For 11 crystals that contain cadmium, we calculated band gaps with r2SCAN as implemented in VASP 6.6.1, and the results are collected below. The crystal structures had been relaxed beforehand, using PBEsol. The mean atomic mass simply comes from the formula and is not an output of the calculations.

| crystal | band gap (eV) | mean atomic mass (u) |
|---|---|---|
| Ta2Cd2O7 (Fd-3m) | 2.63 | 64 |
| Mg2ZnCdSe4 (P3m1) | 1.85 | 68 |
| CdFe2O4 (I4_1/amd) | 0.84 | 41 |
| Cd3HgTe4 (Cm) | 0.75 | 131 |
| Cd4HgTe3Se2 (Imm2) | 0.62 | 119 |
| Cd6TeSe4S (P3m1) | 0.39 | 96 |
| Cd2SO (P-4m2) | 0.36 | 68 |
| Cd3PbS4 (Cmmm) | 0.00 | 84 |
| La2CdGeO6 (P4/mmm) | 0.00 | 56 |
| Mg2CdSnO4 (P4/mmm) | 0.00 | 43 |
| Hf4CdPt (C2/m) | 0.00 | 170 |

There is no obvious pattern linking the mean atomic mass to the band gap in these results.

Not every crystal in this list is known to be makeable, and some exist only on paper. Calculations of this kind cannot settle that.